# Crystals of three elements: minimum direct gap, volume per atom and effective hole mass

Calculated with MS-PBEl in VASP 6.6.1, the minimum direct gap, volume per atom and effective hole mass of 9 crystals of three elements are collected in the table below. Unlike the other columns, the mean atomic mass comes from the formula rather than from the calculations.

```
crystal   structure  minimum direct gap (eV)  mean atomic mass (u)  volume per atom (Å³)  hole mass (mₑ)
LiYO2      P6_3/mmc                      3.8                  32.0                15.226             1.4
Nb2MoO8        Cmm2                      2.0                  37.3                14.335             2.3
ScInS2         R-3m                      1.7                  56.0                23.274             0.3
ZnCd3S4       P-43m                      1.6                  66.4                24.462             0.4
SrBi2O6       P-31m                      1.7                  66.8                16.755             4.3
Al4Sb3As       Amm2                      0.9                  68.5                28.309             0.2
MgHfSe3         R-3                      2.0                  87.9                24.247             0.4
ZnCd3Se4      P-43m                      1.0                  89.8                27.859             0.2
ZnCd3Te4      P-43m                      1.0                 114.1                33.758             0.2
```

The effective hole mass and the volume per atom tend to move in opposite directions: crystals with a larger effective hole mass mostly show a smaller volume per atom. With an effective hole mass of 0.4 mₑ, ZnCd3S4 exceeds ScInS2 (0.3 mₑ) in this respect, yet the volume per atom of ZnCd3S4, 24.462 Å³, is larger than that of ScInS2, 23.274 Å³. Averaged over the 3 crystals that contain oxygen, the effective hole mass comes to 2.7 mₑ. For the others the mean is 0.3 mₑ.